## Degree of spin polarisation near the Fermi level and density of states near the Fermi level of crystals of three elements

The table lists the degree of spin polarisation near the Fermi level and density of states near the Fermi level of 6 crystals of three elements, calculated with PBEsol in Quantum ESPRESSO. The crystal structures had been relaxed beforehand with PBE. The mean atomic mass requires no calculation, since it is fixed by the chemical formula.

| crystal | degree of spin polarisation (%) | mean atomic mass (u) | DOS within 0.2 eV of the Fermi level (states/eV per atom) |
|---|---|---|---|
| Cr2HF (P-4m2) | 68.4 | 31 | 1.25 |
| MnFe2Pd3 (P4/mmm) | 59.7 | 81 | 0.73 |
| AlFeNi2 (P4/mmm) | 51.5 | 50 | 0.79 |
| Al5Co3Ru2 (P-6m2) | 11.6 | 51 | 0.91 |
| CrRuN2 (P3m1) | 11.5 | 45 | 0.44 |
| SrRuO3 (cubic perovskite) | 7.7 | 47 | 0.57 |

The degree of spin polarisation near the Fermi level ranges from 7.7 % for SrRuO3 to 68.4 % for Cr2HF. Across the table, degree of spin polarisation near the Fermi level and density of states near the Fermi level tend to increase together: crystals with a higher degree of spin polarisation near the Fermi level mostly have a higher density of states near the Fermi level. The tendency does not hold for MnFe2Pd3 relative to Al5Co3Ru2: with 59.7 % against 11.6 %, MnFe2Pd3 has the higher degree of spin polarisation near the Fermi level, but its density of states near the Fermi level of 0.73 states/eV per atom is lower than that of Al5Co3Ru2, 0.91 states/eV per atom. For Al5Co3Ru2 and CrRuN2, the degree of spin polarisation near the Fermi level is almost the same (11.6 % versus 11.5 %), whereas the density of states near the Fermi level differs distinctly (0.91 states/eV per atom versus 0.44 states/eV per atom). Averaged over the 3 crystals that contain ruthenium, the degree of spin polarisation near the Fermi level is 10.3 %. For the remaining crystals, the mean is 59.9 %.